### Distance to the site's neighbours and density of states near the Fermi level of point defects in crystals that contain aluminium

I calculated the distance to the site's neighbours and density of states near the Fermi level of 6 point defects in crystals that contain aluminium with N12 in VASP 6.6.1, and the table below lists the results.

| crystal | crystal structure | defect | mean distance to neighbours (Å) | DOS within 0.4 eV of the Fermi level (states/eV per atom) |
|---|---|---|---|---|
| TiAlCu2 | Heusler | Zr-doped, cell of 32 atoms | 2.68 | 0.483 |
| Ti2AlN | P6_3/mmc | Nb-doped, cell of 32 atoms | 2.13 | 0.461 |
| Al4Ni3Rh | P4/mmm | Cu-doped, cell of 32 atoms | 2.49 | 0.434 |
| AlPt2 | Pnma | Cd-doped, cell of 24 atoms | 2.77 | 0.376 |
| AlPt | P2_13 | Au-doped, cell of 64 atoms | 2.67 | 0.172 |
| NbAlRu2 | Heusler | Fe-doped, cell of 32 atoms | 2.62 | 0.135 |

I checked whether the density of states near the Fermi level tracks the distance to the site's neighbours, and in this set it does not in any clear way.